PBE calculations in VASP 6.6.1 gave the formation energy and mean nearest-neighbour distance listed here for 10 crystals of space group Pmc2_1. The mean atomic mass follows directly from the formula.

| crystal | formation energy (eV/atom) | mean atomic mass (u) | mean nearest-neighbour distance (Å) |
|---|---|---|---|
| ZrNbO4 | -2.91 | 41.35 | 2.0886 |
| AlGaAsN | -0.43 | 46.41 | 2.0988 |
| BaPbS2O8 | -1.86 | 44.72 | 1.6845 |
| AlGaPN | -0.55 | 35.42 | 2.0669 |
| Pd2SiGe | -0.47 | 78.39 | 2.4839 |
| Ta2NbN3 | -1.18 | 82.80 | 2.0871 |
| LiTeH | -0.41 | 45.18 | 2.0692 |
| VNiRu2Si2 | -0.48 | 61.32 | 2.4474 |
| ZnCuTe2 | -0.21 | 96.03 | 2.5885 |
| AlGaSbN | -0.19 | 58.12 | 2.1522 |

Where the mean atomic mass is higher, the mean nearest-neighbour distance tends to be larger too. The trend fails for Ta2NbN3 against AlGaSbN. With the higher mean atomic mass (82.80 u against 58.12 u), Ta2NbN3 has the smaller mean nearest-neighbour distance (2.0871 Å against 2.1522 Å).

ZnCuTe2 has the largest mean nearest-neighbour distance in the table, 2.5885 Å, and BaPbS2O8 the smallest, 1.6845 Å. For AlGaPN 2.0669 Å, AlGaAsN 2.0988 Å, AlGaSbN 2.1522 Å, where only one element changes down its group, the mean nearest-neighbour distance climbs at each step.